Below you will find elastic constant C12, elastic constant C44, elastic constant C11 and mean nearest-neighbour distance of 8 crystals of the CsCl type. The numbers come from rev-vdW-DF2 calculations run in VASP.

```
crystal  C12 (GPa)  C44 (GPa)  C11 (GPa)  mean nearest-neighbour distance (Å)
YIn           56.5         46       69.2                               3.2325
YZn           49.0         44       93.0                               3.0724
FePd         191.8         74      123.6                               2.6170
AlIr         201.2        129      313.7                               2.6033
AlRu         152.5        128      328.1                               2.5902
RuSi         133.6         74      511.5                               2.5366
AlNi         140.3        119      210.5                               2.4918
AlCo         133.9        144      290.2                               2.4557
```

For mean nearest-neighbour distance, the range runs from 2.4557 Å for AlCo up to 3.2325 Å for YIn. In most cases a higher elastic constant C44 goes along with a smaller mean nearest-neighbour distance. AlIr and RuSi are a case where it does not hold. AlIr has 129 GPa for elastic constant C44 and RuSi has 74 GPa, yet the mean nearest-neighbour distance of AlIr is larger, at 2.6033 Å against 2.5366 Å.